# Calculated surface energy, density of states near the Fermi level and mean nearest-neighbour distance of films that contain copper

The following table holds calculated values. It gives the surface energy, density of states near the Fermi level and mean nearest-neighbour distance for 21 films that contain copper. The calculations used PBEsol in the unnamed code.

| crystal | crystal structure | film | surface energy (J/m²) | DOS within 0.2 eV of the Fermi level (states/eV per atom) | mean nearest-neighbour distance (Å) |
|---|---|---|---|---|---|
| YCu(110) | CsCl type | 7.3 Å | 1.24 | 0.88 | 2.877 |
| Hf2Cu(001) | I4/mmm | 16.5 Å | 2.76 | 1.36 | 2.784 |
| In2CuAu3(110) | P4mm | 10.0 Å | 0.58 | 0.34 | 2.776 |
| CuAuSn8(010) | C222 | 5.8 Å | 0.40 | 0.45 | 2.720 |
| ScInCu(11-20) | P6_3/mmc | 9.0 Å | 1.48 | 0.86 | 2.688 |
| CuAu5Sn6(10-10) | P-3m1 | 3.7 Å | 0.64 | 0.59 | 2.686 |
| CuAuSn2(10-10) | P-3m1 | 11.0 Å | 0.82 | 0.44 | 2.643 |
| Cu2Sn3(0001) | P6_3/mmc | 12.6 Å | 0.75 | 0.51 | 2.623 |
| ZnCuAgPt(110) | Pmm2 | 8.9 Å | 1.27 | 0.36 | 2.595 |
| Al2CuAg(110) | Pmmm | 8.2 Å | 1.07 | 0.33 | 2.592 |
| Cu3Au(111) | Cu3Au type | 12.9 Å | 1.42 | 0.28 | 2.590 |
| YCu2(100) | Imma | 6.4 Å | 1.51 | 0.75 | 2.572 |
| Nb2Al3Cu(10-10) | P6_3/mmc | 4.4 Å | 2.23 | 0.96 | 2.538 |
| TlCu2Se2(100) | I4/mmm | 7.6 Å | 0.45 | 0.54 | 2.519 |
| MgAl2Cu(001) | Cmcm | 7.0 Å | 1.57 | 0.41 | 2.476 |
| Al2NiCu(110) | P4/mmm | 8.2 Å | 1.52 | 0.41 | 2.460 |
| CoCu2Ag(11-20) | P3m1 | 6.5 Å | 1.52 | 0.71 | 2.439 |
| Al2CoCu(110) | P4/mmm | 8.1 Å | 1.78 | 0.49 | 2.438 |
| AlNiCu(110) | I4mm | 8.2 Å | 1.66 | 0.47 | 2.412 |
| Ba2LuCu3O6(101) | P4/mmm | 3.6 Å | 0.92 | 1.12 | 1.987 |
| MgZnCuO3(11-20) | P3m1 | 9.6 Å | 1.04 | 0.45 | 1.898 |

The highest density of states near the Fermi level belongs to Hf2Cu(001). The lowest density of states near the Fermi level belongs to Cu3Au(111). The density of states near the Fermi level does not follow the surface energy in any clear way here.